### Results for films that contain oxygen: work function and density of states near the Fermi level

The table lists work function and density of states near the Fermi level for 6 films that contain oxygen. All values were calculated with vdW-DF-cx in VASP. The crystal structures used here were relaxed beforehand with PBEsol.

```
crystal	crystal structure	film	work function (eV)	DOS within 0.2 eV of the Fermi level (states/eV per atom)
IrO2(100)	rutile	6.7 Å	6.322	0.8
CrPbO4(010)	Cmmm	13.4 Å	6.009	0.4
V5S2O8(100)	–	11 Å, S at the surface	5.861	0.5
VO2(100)	–	11 Å, O at the surface	5.856	0.5
CuO(101)	P4_2/mmc	7.6 Å	5.496	0.7
V5Se2O8(100)	–	11 Å, Se at the surface	5.176	0.5
```

Sorting these crystals by work function gives no clear order in density of states near the Fermi level. At 0.8 states/eV per atom, the density of states near the Fermi level of IrO2(100) is the highest here. The density of states near the Fermi level of CrPbO4(010), 0.4 states/eV per atom, is the lowest.